The surface energy, electron affinity, minimum direct gap and ionisation energy in this table were calculated for 18 films that contain yttrium with PBEsol. The calculations were run in VASP 6.6.1.

```
crystal          crystal structure    film  surface energy (J/m²)  electron affinity (eV)  minimum direct gap (eV)  ionisation energy (eV)
YGaO3(001)                    C2/m  12.0 Å                  1.566                    4.75                     1.82                     6.6
YAsO4(001)                  I4_1/a   8.4 Å                  0.837                    3.71                     3.72                     7.4
Y3Si2I(11-20)                P-3m1   4.1 Å                  1.089                    3.36                     0.48                     3.7
YInTeSe(11-20)                 R3m   8.4 Å                  0.547                    3.33                     1.18                     4.2
YSc2In3N6(100)                C2/m  13.9 Å                  1.192                    3.01                     1.82                     4.4
NaYS2(11-20)                  R-3m   5.9 Å                  1.001                    2.90                     1.63                     4.5
YSc4N5(110)                   I4/m   5.1 Å                  2.140                    2.84                     1.23                     3.9
YAuO2(10-10)              P6_3/mmc   9.2 Å                  0.753                    2.80                     2.68                     5.4
YScN2(010)                    C2/m   8.3 Å                  2.535                    2.69                     0.27                     3.0
Y2AlInN4(11-20)               P3m1   7.2 Å                  1.064                    2.60                     1.23                     3.8
Y2ScAlN4(11-20)                R3m   8.1 Å                  2.186                    2.56                     0.54                     3.1
YSc3InN5(110)                 I4mm   4.6 Å                  1.071                    2.47                     0.83                     3.3
YCuSO(11-20)                   R3m   5.7 Å                  0.975                    2.43                     1.64                     3.9
NaYSO(11-20)                  P3m1   4.2 Å                  0.465                    2.20                     2.92                     4.9
YAlO3(11-20)                  P3m1   8.3 Å                  1.059                    1.95                     2.84                     4.7
LuYO3(11-20)              P6_3/mmc   5.5 Å                  1.397                    1.89                     2.28                     4.2
La3YO6(010)                     Cm   3.9 Å                  0.894                    1.41                     3.07                     4.3
LaYO3(010)                  P2_1/m   5.6 Å                  1.270                    1.32                     2.71                     3.9
```

In general, the ionisation energy tends to be higher where the minimum direct gap is larger, though not in every case. Not every pair follows the pattern. For La3YO6(010) and YGaO3(001), the minimum direct gaps are 3.07 eV and 1.82 eV, so La3YO6(010) has the larger minimum direct gap, yet the ionisation energies are 4.3 eV and 6.6 eV, and the ionisation energy of La3YO6(010) is the lower one.

Averaged over the 9 crystals that contain oxygen, the minimum direct gap is 2.63 eV, compared with 1.02 eV for the rest. Of all entries, YScN2(010) has the smallest minimum direct gap at 0.27 eV, and YAsO4(001) the largest at 3.72 eV.